Data set: mean nearest-neighbour distance, density of states near the Fermi level and Fermi velocity of crystals of space group Fm-3m that contain silicon

The data set covers 7 crystals of space group Fm-3m that contain silicon. Their mean nearest-neighbour distance, density of states near the Fermi level and Fermi velocity are computed values, from PBEsol calculations run in GPAW 26.7.0.

<table>
<tr><th>crystal</th><th>mean nearest-neighbour distance (Å)</th><th>DOS within 0.2 eV of the Fermi level (states/eV per atom)</th><th>mean Fermi velocity (×10⁵ m/s)</th></tr>
<tr><td>Si3Sn</td><td>2.8368</td><td>0.6</td><td>11.76</td></tr>
<tr><td>Au3Si</td><td>2.8052</td><td>0.2</td><td>11.56</td></tr>
<tr><td>Mo3Si</td><td>2.6586</td><td>0.7</td><td>4.60</td></tr>
<tr><td>Cr3Si</td><td>2.4469</td><td>0.8</td><td>2.94</td></tr>
<tr><td>Os3Si</td><td>2.6111</td><td>1.3</td><td>2.89</td></tr>
<tr><td>Ru3Si</td><td>2.5813</td><td>1.3</td><td>2.35</td></tr>
<tr><td>V3Si</td><td>2.5448</td><td>1.2</td><td>2.05</td></tr>
</table>

Sorting the table by mean nearest-neighbour distance shows that the Fermi velocity is mostly higher where the mean nearest-neighbour distance is larger, though not in every case. The trend does not hold for Ru3Si and Cr3Si. Although Ru3Si has the larger mean nearest-neighbour distance of the two (2.5813 Å versus 2.4469 Å), its Fermi velocity of 2.35 ×10⁵ m/s is lower than that of Cr3Si (2.94 ×10⁵ m/s). Si3Sn has the largest mean nearest-neighbour distance of all entries, at 2.8368 Å. At the other end is Cr3Si, with 2.4469 Å.